Here we look at 8 crystals that contain rhodium. For each one the table gives formation energy, bulk modulus, mean nearest-neighbour distance and elastic constant C33, calculated with HSE06 using the unnamed code.

| crystal | structure | formation energy (eV/atom) | bulk modulus (GPa) | mean nearest-neighbour distance (Å) | C33 (GPa) |
|---|---|---|---|---|---|
| NbRhIr2 | P4/mmm | -0.7630 | 333.8 | 2.732 | 547 |
| NbCo2Rh | P4/mmm | -0.0015 | 271.4 | 2.601 | 420 |
| GaRh5P | P4/mmm | -0.6252 | 247.0 | 2.452 | 348 |
| Al3Rh2Ru | P4/mmm | -1.2384 | 219.7 | 2.548 | 411 |
| NbAl5Rh4 | P4/mmm | -1.1632 | 200.5 | 2.589 | 290 |
| Al4Ni3Rh | P4/mmm | -0.8524 | 181.5 | 2.488 | 238 |
| Al3Rh | P6_3/mmc | -0.8030 | 149.7 | 2.494 | 327 |
| TiAl5Rh | P4/mmm | -0.6635 | 124.8 | 2.572 | 239 |

Of all the crystals here, NbRhIr2 has the highest elastic constant C33, with 547 GPa. The lowest elastic constant C33 is found for Al4Ni3Rh, with 238 GPa. On the whole, a higher elastic constant C33 goes with a higher bulk modulus in this table. A few crystals may not follow this. Al3Rh2Ru and GaRh5P go against this tendency. Al3Rh2Ru has the higher elastic constant C33 of the two (411 GPa and 348 GPa), but its bulk modulus of 219.7 GPa is lower than that of GaRh5P, which is 247.0 GPa. The 5 crystals that contain aluminium have a mean elastic constant C33 of 301 GPa. For the rest, the mean is 438 GPa.